Band gaps of crystals that contain caesium

For 11 crystals that contain caesium, the band gaps were computed at the mBJ level with VASP. The table gives the results. Structures used here come from earlier relaxations with PBE. The mean atomic mass listed here is derived from the formula rather than calculated.

```json
[
  {"crystal": "CsClO3", "structure": "R3m", "band gap (eV)": 7.0, "mean atomic mass (u)": 43},
  {"crystal": "Cs2KGaF6", "structure": "Fm-3m", "band gap (eV)": 9.0, "mean atomic mass (u)": 49},
  {"crystal": "Cs2RbGaF6", "structure": "Fm-3m", "band gap (eV)": 8.9, "mean atomic mass (u)": 53},
  {"crystal": "CsRbSr2Cl6", "structure": "Amm2", "band gap (eV)": 7.3, "mean atomic mass (u)": 61},
  {"crystal": "Cs4TaBiF12", "structure": "P-3m1", "band gap (eV)": 4.0, "mean atomic mass (u)": 64},
  {"crystal": "CsHf2AlS5O", "structure": "Amm2", "band gap (eV)": 1.7, "mean atomic mass (u)": 69},
  {"crystal": "CsPbF3", "structure": "I4/mcm", "band gap (eV)": 4.4, "mean atomic mass (u)": 79},
  {"crystal": "CsPbF3", "structure": "cubic perovskite", "band gap (eV)": 4.2, "mean atomic mass (u)": 79},
  {"crystal": "CsAgO", "structure": "I4/mmm", "band gap (eV)": 2.6, "mean atomic mass (u)": 86},
  {"crystal": "CsRbMg2I6", "structure": "P-6m2", "band gap (eV)": 4.3, "mean atomic mass (u)": 103},
  {"crystal": "CsPbI3", "structure": "Pnma", "band gap (eV)": 3.3, "mean atomic mass (u)": 144}
]
```

In most pairs of crystals, the one with the higher mean atomic mass has the smaller band gap. CsRbMg2I6 and CsHf2AlS5O go against this tendency. CsRbMg2I6 has the higher mean atomic mass (103 u against 69 u), yet its band gap, 4.3 eV, is larger than that of CsHf2AlS5O, 1.7 eV.

Another exception appears for CsPbF3 (I4/mcm) and Cs4TaBiF12. The mean atomic mass of CsPbF3 (I4/mcm) is higher (79 u against 64 u), while its band gap of 4.4 eV is larger than the 4.0 eV of Cs4TaBiF12. The band gap spans from 1.7 eV for CsHf2AlS5O to 9.0 eV for Cs2KGaF6. Averaged over the 3 crystals that contain rubidium, the band gap is 6.8 eV. The remaining crystals average 4.5 eV.